### Density and volume per atom of crystals of space group I4/mmm that contain platinum, calculated values

The following table gives the density and volume per atom for 10 crystals of space group I4/mmm that contain platinum. These values come from SevenNet-l3i5 calculations carried out in SevenNet 0.13.0. Mean atomic masses are obtained from the formula and are not results of the calculations.

<table>
<tr><th>crystal</th><th>mean atomic mass (u)</th><th>density (g/cm³)</th><th>volume per atom (Å³)</th></tr>
<tr><td>NiPt2</td><td>149.6</td><td>18.112</td><td>13.72</td></tr>
<tr><td>Au2Pt</td><td>196.3</td><td>18.863</td><td>17.28</td></tr>
<tr><td>Pt2Ge</td><td>154.3</td><td>14.729</td><td>17.39</td></tr>
<tr><td>PtRhRu2</td><td>125.0</td><td>14.357</td><td>14.46</td></tr>
<tr><td>PtRhIr2</td><td>170.6</td><td>19.184</td><td>14.77</td></tr>
<tr><td>Pd2Pt</td><td>136.0</td><td>14.582</td><td>15.48</td></tr>
<tr><td>LaPt2B2C</td><td>93.8</td><td>11.399</td><td>13.66</td></tr>
<tr><td>Cu2Pt</td><td>107.4</td><td>13.480</td><td>13.23</td></tr>
<tr><td>Ag2Pt</td><td>136.9</td><td>13.245</td><td>17.17</td></tr>
<tr><td>Pt2Ru3</td><td>138.7</td><td>15.628</td><td>14.74</td></tr>
</table>

The volume per atom mostly increases together with the mean atomic mass. Compared with Pd2Pt, NiPt2 has a higher mean atomic mass (149.6 u against 136.0 u) but a smaller volume per atom (13.72 Å³ against 15.48 Å³), contrary to the trend. Of the crystals in the table, Pt2Ge has the largest volume per atom (17.39 Å³) and Cu2Pt the smallest volume per atom (13.23 Å³).